**A table of minimum optical phonon frequency and minimum direct gap for crystals of three elements**

Below are calculated values of the minimum optical phonon frequency and minimum direct gap for 19 crystals of three elements, obtained with r2SCAN in GPAW 26.7.0.

| crystal | structure | min. optical phonon at Γ (cm⁻¹) | minimum direct gap (eV) |
|---|---|---|---|
| AlB3Sb4 | Amm2 | 48.6 | 0.22 |
| LiTaSe2 | P6_3/mmc | 39.2 | 1.54 |
| ZnCd2Te3 | Imm2 | 34.5 | 1.31 |
| CaCd2As2 | P-3m1 | 63.7 | 0.75 |
| Ag3SBr | R3 | 47.9 | 1.28 |
| Si2GeSn | Pmm2 | 86.8 | 0.56 |
| Cs2TeI6 | Fm-3m | 12.3 | 1.89 |
| KMgSb | P4/nmm | 80.1 | 1.77 |
| CaAl2S4 | spinel | 127.5 | 3.05 |
| LiBiSe2 | P4mm | 45.0 | 0.39 |
| CuAgSe | Cmcm | 18.7 | 0.18 |
| KZnP | P6_3/mmc | 60.1 | 1.38 |
| InAlSb2 | P-4m2 | 54.4 | 0.98 |
| CsGeCl3 | cubic perovskite | -145.9 | 0.94 |
| K2IBr | P4/mmm | 28.0 | 4.73 |
| Si2GeC | I-42d | 161.6 | 0.76 |
| AlB3As4 | Amm2 | 90.2 | 0.93 |
| Ga2BAs3 | P3m1 | 60.1 | 0.33 |
| KMgP | P4/nmm | 108.0 | 2.36 |

Within this table, the minimum optical phonon frequency and the minimum direct gap show no clear relation to each other. Si2GeC stands out with the highest minimum optical phonon frequency, 161.6 cm⁻¹, whereas the lowest value, -145.9 cm⁻¹, is found for CsGeCl3. Where the phonon table shows a negative frequency, this denotes an imaginary frequency, so the structure cannot be considered stable in this form.